Below are 9 point defects in crystals that contain platinum. For each, the table gives density of states near the Fermi level and defect formation energy, calculated with PBEsol in GPAW.

```
crystal     crystal structure                                               defect  DOS within 0.4 eV of the Fermi level (states/eV per atom)  defect formation energy (eV)
Al2Pt            antifluorite                    Pt interstitial, cell of 49 atoms                                                      0.350                          1.05
Al6Pt6W                    Cm           Al vacancy (site 2 of 4), cell of 25 atoms                                                      0.434                          2.64
PtTeSe                   P3m1                  Te-on-Pt antisite, cell of 27 atoms                                                      0.363                          1.64
PtIrMo6                  Pm-3                         Ir vacancy, cell of 31 atoms                                                      0.989                          3.30
ScTaGa2Pt2             Pmc2_1                  Ga-on-Sc antisite, cell of 24 atoms                                                      0.592                          2.46
ZnAl2Ga2Pt                R3m                  Pt-on-Zn antisite, cell of 24 atoms                                                      0.327                         -2.39
PtRuO4                   Cmmm  O vacancy (next to 1 Pt and 2 Ru), cell of 23 atoms                                                      0.529                          2.84
SrPt2             cubic Laves                         Sr vacancy, cell of 23 atoms                                                      0.501                         -0.18
Al3NiCuPt              I4/mmm                  Al-on-Cu antisite, cell of 24 atoms                                                      0.252                          0.94
```

Look at density of states near the Fermi level and defect formation energy side by side. A higher density of states near the Fermi level usually comes with a higher defect formation energy. Not every crystal fits. The Sr vacancy in SrPt2 has a higher density of states near the Fermi level than the Pt interstitial in Al2Pt (0.501 states/eV per atom against 0.350 states/eV per atom), but a lower defect formation energy (-0.18 eV against 1.05 eV). The highest defect formation energy belongs to the Ir vacancy in PtIrMo6 (3.30 eV). The lowest defect formation energy belongs to the Pt-on-Zn antisite in ZnAl2Ga2Pt (-2.39 eV). Two points about the defects. They are neutral, and their energies assume atoms are exchanged with the pure elements.